The table below lists the distance to the site's neighbours and change in volume per atom of 15 point defects in crystals that contain tellurium. All values were calculated with r2SCAN in VASP 6.6.1.

| crystal | crystal structure | defect | mean distance to neighbours (Å) | change in volume (%) |
|---|---|---|---|---|
| GeTe | R3m | 12.5% Fe | 2.916 | -3.82 |
| SnPb4Te5 | R-3m | 25% In | 3.169 | -3.01 |
| InTe | I4/mcm | 25% Al | 2.654 | -2.83 |
| Te | P3_121 | 5.56% Ca | 3.130 | -2.44 |
| Zn3CdTeS3 | P3m1 | As-doped, cell of 32 atoms | 2.395 | -2.08 |
| TlAgTe | Pnma | 25% Cd | 3.554 | -1.06 |
| Hg4Te3Se | P-43m | 16.7% Sb | 2.729 | -0.75 |
| Mg2Cd2Te3Se | C2 | 16.7% Sb | 2.797 | -0.17 |
| ZnCu2GeTe4 | I-42m | Au-doped, cell of 32 atoms | 2.704 | 0.08 |
| Mg3Cd3Te5Se | P3m1 | Al-doped, cell of 36 atoms | 2.731 | 0.11 |
| Cd5HgTe3S3 | P3m1 | 11.1% Bi | 2.845 | 0.27 |
| Cd4TeSe3 | P4/mmm | Bi-doped, cell of 32 atoms | 2.966 | 0.40 |
| ScTe | P6_3/mmc | 6.25% Y | 3.026 | 1.02 |
| ZnCdTe2 | P3m1 | 16.7% In | 2.983 | 1.32 |
| NiTe2 | Pa-3 | Cr-doped, cell of 24 atoms | 2.736 | 2.19 |

- Of all the crystals in the table, Cr-doped NiTe2 has the largest change in volume per atom, 2.19 %, and GeTe with 12.5% Fe has the smallest, -3.82 %.
- For this set of crystals, there is no clear link between the distance to the site's neighbours and the change in volume per atom.
- A similar distance to the site's neighbours does not mean a similar change in volume per atom: Hg4Te3Se with 16.7% Sb and Cr-doped NiTe2 have 2.729 Å and 2.736 Å, but -0.75 % and 2.19 %.